Using PBEsol in SIESTA 5.4.2, mean nearest-neighbour distance and density were calculated for 8 crystals that contain rhenium, and the table gives the results. The column of mean atomic mass follows from the formula alone.

```json
[
  {"crystal": "Zn4CuRe3 (Im-3m)", "mean nearest-neighbour distance (Å)": 2.5878, "density (g/cm³)": 13.750, "mean atomic mass (u)": 110},
  {"crystal": "Re3SnC (Pm-3m)", "mean nearest-neighbour distance (Å)": 2.2368, "density (g/cm³)": 16.234, "mean atomic mass (u)": 138},
  {"crystal": "Ba2ZnReO6 (Fm-3m)", "mean nearest-neighbour distance (Å)": 2.1311, "density (g/cm³)": 7.851, "mean atomic mass (u)": 62},
  {"crystal": "Sr2CoReO6 (I4/m)", "mean nearest-neighbour distance (Å)": 2.0590, "density (g/cm³)": 7.135, "mean atomic mass (u)": 52},
  {"crystal": "Re2MoO9 (Cmmm)", "mean nearest-neighbour distance (Å)": 1.8762, "density (g/cm³)": 5.766, "mean atomic mass (u)": 51},
  {"crystal": "NaReO4 (I4_1/a)", "mean nearest-neighbour distance (Å)": 1.8723, "density (g/cm³)": 5.413, "mean atomic mass (u)": 46},
  {"crystal": "ReWMo2O12 (I4mm)", "mean nearest-neighbour distance (Å)": 1.8247, "density (g/cm³)": 5.708, "mean atomic mass (u)": 47},
  {"crystal": "Re2MoSeO12 (P4mm)", "mean nearest-neighbour distance (Å)": 1.7867, "density (g/cm³)": 5.391, "mean atomic mass (u)": 46}
]
```

A tendency is clear: where the density is higher, the mean atomic mass is mostly higher too.